Using PBEsol in VASP, we calculated the effective electron mass and volume per atom of 9 crystals of space group R3m that contain nitrogen, and the results are listed below.

| crystal | electron mass (mₑ) | volume per atom (Å³) |
|---|---|---|
| Ga6InN7 | 0.126 | 11.924 |
| ZrGe2N4 | 0.147 | 11.341 |
| Y5Ga2N7 | 0.183 | 16.032 |
| Al2Ga2InN5 | 0.183 | 11.785 |
| Ga3AlN4 | 0.192 | 11.143 |
| ZrHf2N4 | 0.244 | 13.093 |
| Y2Al2Ga3N7 | 0.395 | 10.485 |
| ZrSi2N4 | 0.815 | 10.377 |
| GaB3SbN3 | 0.983 | 14.761 |

In this table, volume per atom and effective electron mass show no clear relation to each other. Despite nearly matching volume per atom (10.485 Å³ for Y2Al2Ga3N7, 10.377 Å³ for ZrSi2N4), the two differ clearly in effective electron mass, with 0.395 mₑ and 0.815 mₑ. A mean volume per atom of 11.138 Å³ applies to the 3 crystals that contain aluminium, against 12.921 Å³ for all other entries. At the top end of the volume per atom range sits Y5Ga2N7 with 16.032 Å³, and at the bottom end sits ZrSi2N4 with 10.377 Å³.